Here we collect 8 point defects in crystals that contain germanium together with their maximum atomic spin moment and gap between filled and empty levels. Every value was calculated with PBE, using GPAW.

```
crystal    crystal structure                                                                                defect  max. spin moment of an atom (μB)  gap between filled and empty levels (eV)
Zn2SiGeN4                 Pc                                            Zn vacancy (site 1 of 2), cell of 31 atoms                              0.15                                     0.000
Si4Ge3Sn                  Pm  Ge vacancy (site 1 of 3), +0.75% biaxial strain in the (100) plane, cell of 31 atoms                              0.00                                     0.000
GeBi2Te4                   –                                                     Sb-doped, sheet, cell of 28 atoms                              0.08                                     0.000
Ru4Si3Ge                  R3                                                   Ru-on-Ge antisite, cell of 32 atoms                              0.00                                     0.000
BaGeF6                  R-3m                  Al-doped, +1.6% biaxial strain in the (0001) plane, cell of 32 atoms                              0.11                                     0.028
Si3Ge3N8                  Cc                                                             V-doped, cell of 28 atoms                              0.89                                     0.048
Si2GeN4                   Cc                                             N vacancy (site 3 of 4), cell of 27 atoms                              0.21                                     0.258
Si3GeO8                 P2/m                                                                               12.5% N                              0.30                                     0.357
```

In most of the table, the maximum atomic spin moment grows with the gap between filled and empty levels, so that a larger gap between filled and empty levels tends to come with a larger maximum atomic spin moment. One exception: Al-doped BaGeF6 has a larger gap between filled and empty levels than the Zn vacancy in Zn2SiGeN4 (0.028 eV against 0.000 eV), while its maximum atomic spin moment is smaller (0.11 μB against 0.15 μB).